## Calculated band gaps of crystals that contain chlorine

This table contains calculated band gaps for 12 crystals that contain chlorine. Method: PBE. Code: VASP. The atomic positions and cell shapes come from an earlier relaxation with LDA. Unlike the other columns, the mean atomic mass requires no calculation beyond the formula.

| crystal | mean atomic mass (u) | band gap (eV) |
|---|---|---|
| Ba2Cu3Cl2O4 (I4/mmm) | 55 | 0.000 |
| NaTiAsCl (R3m) | 45 | 0.000 |
| Cs2Ge2Br3Cl3 (Cm) | 76 | 0.295 |
| Cs2TiIBrCl4 (I4mm) | 74 | 1.141 |
| CdBiClO2 (Cmcm) | 78 | 1.628 |
| PbBiClO2 (Cmcm) | 97 | 2.005 |
| Cs2GeCl6 (Fm-3m) | 61 | 2.096 |
| Cs2TeCl6 (Fm-3m) | 67 | 2.408 |
| Ba2Cl2O (Ibam) | 72 | 3.233 |
| BaBiClO2 (Cmcm) | 83 | 3.385 |
| SrBiClO2 (Cmcm) | 73 | 3.472 |
| Li2LuCl5 (I4/m) | 46 | 4.930 |

Within this set, the band gap gives no useful indication of the mean atomic mass.